Data memo: volume per atom, elastic constant C12 and density of crystals that contain aluminium

Calculations with revPBE in SIESTA 5.4.2 gave the volume per atom, elastic constant C12 and density shown below for 15 crystals that contain aluminium. No calculation is needed for the mean atomic mass, which follows from the formula.

| crystal | mean atomic mass (u) | volume per atom (Å³) | C12 (GPa) | density (g/cm³) |
|---|---|---|---|---|
| AlSb (wurtzite) | 74 | 30.91 | 30.47 | 3.99 |
| Al2Pt (P4/mmm) | 83 | 18.10 | 31.40 | 7.62 |
| Al2Rh (P4/mmm) | 52 | 17.29 | 31.42 | 5.02 |
| Al2Ru (P4/mmm) | 52 | 17.28 | 32.31 | 4.97 |
| Al2Ir (P4/mmm) | 82 | 17.42 | 34.27 | 7.82 |
| AlAs (wurtzite) | 51 | 24.12 | 41.58 | 3.51 |
| Al3As2P (P3m1) | 44 | 23.10 | 41.92 | 3.14 |
| LaMgAlAu (F-43m) | 97 | 23.69 | 48.72 | 6.79 |
| Al3P2N (P3m1) | 26 | 17.50 | 58.76 | 2.48 |
| ScAlAg2O4 (P-3m1) | 44 | 13.10 | 69.14 | 5.57 |
| YAlN2 (P3m1) | 36 | 14.69 | 83.60 | 4.07 |
| Al2NiCu (P4/mmm) | 44 | 12.79 | 116.14 | 5.72 |
| AlMoN2 (P-3m1) | 38 | 9.46 | 123.59 | 6.63 |
| AlNi (CsCl type) | 43 | 12.32 | 125.79 | 5.77 |
| AlRu (CsCl type) | 64 | 13.69 | 141.95 | 7.77 |

- The elastic constant C12 ranges from 30.47 GPa for AlSb to 141.95 GPa for AlRu.
- Crystals with a higher elastic constant C12 mostly have a smaller volume per atom.
- Compare LaMgAlAu and Al2Rh. The elastic constant C12 is 48.72 GPa for LaMgAlAu and 31.42 GPa for Al2Rh, and the volume per atom is 23.69 Å³ for LaMgAlAu and 17.29 Å³ for Al2Rh. The crystal with the higher elastic constant C12 thus has the larger volume per atom, against the tendency.